We calculated the maximum gap near the Fermi level and distance to the site's neighbours of 13 point defects in crystals that contain germanium with r2SCAN, using VASP, and the results are collected in the following table.

```
crystal     crystal structure                             defect  max. gap near the Fermi level (eV)  mean distance to neighbours (Å)
InGeSbTe4                   –  Zn-doped, sheet, cell of 28 atoms                                0.55                            3.248
Ge2Bi2Se5                   –                      20% Br, sheet                                1.01                            3.050
Ge5SnN8                  R-3m          O-doped, cell of 28 atoms                                1.22                            2.115
GeC7                    P-43m         Si-doped, cell of 64 atoms                                2.67                            1.757
HfTi2GeO8                  P3                            12.5% N                                2.70                            1.958
HfGe3O8                  Cmmm                            6.25% N                                2.25                            1.969
ZnCu2GeS4              Pmn2_1                             25% Ga                                0.52                            2.304
GeO2                   rutile                            12.5% F                                1.26                            2.104
Zn4GeSnO8               F-43m         Al-doped, cell of 28 atoms                                1.36                            1.943
SiGe3Sn2N8                 Pm         Al-doped, cell of 28 atoms                                2.00                            1.848
Si2GeSnO8                  Pm                            6.25% F                                2.59                            2.035
ZrHfGe2O8                 I-4                           12.5% Ga                                4.53                            1.857
Si3Ge                    Pmma         Ga-doped, cell of 32 atoms                                0.46                            2.400
```

In general, a larger distance to the site's neighbours is accompanied by a smaller maximum gap near the Fermi level. Not all crystals follow this pattern. The distance to the site's neighbours is larger for HfTi2GeO8 with 12.5% N (1.958 Å) than for Al-doped SiGe3Sn2N8 (1.848 Å), whereas the maximum gap near the Fermi level of HfTi2GeO8 with 12.5% N (2.70 eV) is larger than that of Al-doped SiGe3Sn2N8 (2.00 eV). For the 3 crystals that contain hafnium, the mean maximum gap near the Fermi level amounts to 3.16 eV. The remaining crystals average 1.36 eV. The largest maximum gap near the Fermi level in the table is that of ZrHfGe2O8 with 12.5% Ga, at 4.53 eV, whereas Ga-doped Si3Ge, at 0.46 eV, has the smallest.